Lattice parameter a and formation energy of crystals of space group R-3 that contain oxygen

I ran PW91 calculations in VASP on 7 crystals of space group R-3 that contain oxygen to get their lattice parameter a and formation energy. The table gives the results.

\begin{tabular}{lrr}
\hline
crystal & a (Å) & formation energy (eV/atom) \\
\hline
SnPbB2O6 & 5.02 & -2.08 \\
MgSnB2O6 & 4.76 & -2.40 \\
Ba2LaRuO6 & 6.12 & -2.46 \\
Sr2LaRuO6 & 6.06 & -2.47 \\
BaSnB2O6 & 5.07 & -2.50 \\
SrSnB2O6 & 5.00 & -2.51 \\
CaSnB2O6 & 4.91 & -2.52 \\
\hline
\end{tabular}

Of all entries, Ba2LaRuO6 comes out with the largest lattice parameter a (6.12 Å), while MgSnB2O6 has the smallest (4.76 Å). The lattice parameter a and the formation energy appear unrelated here.

I find the lattice parameter a increasing at every step of the series MgSnB2O6 4.76 Å, CaSnB2O6 4.91 Å, SrSnB2O6 5.00 Å, BaSnB2O6 5.07 Å. SnPbB2O6 and BaSnB2O6 are almost equal in lattice parameter a, at 5.02 Å and 5.07 Å. Their formation energies, −2.08 eV/atom and −2.50 eV/atom, are not.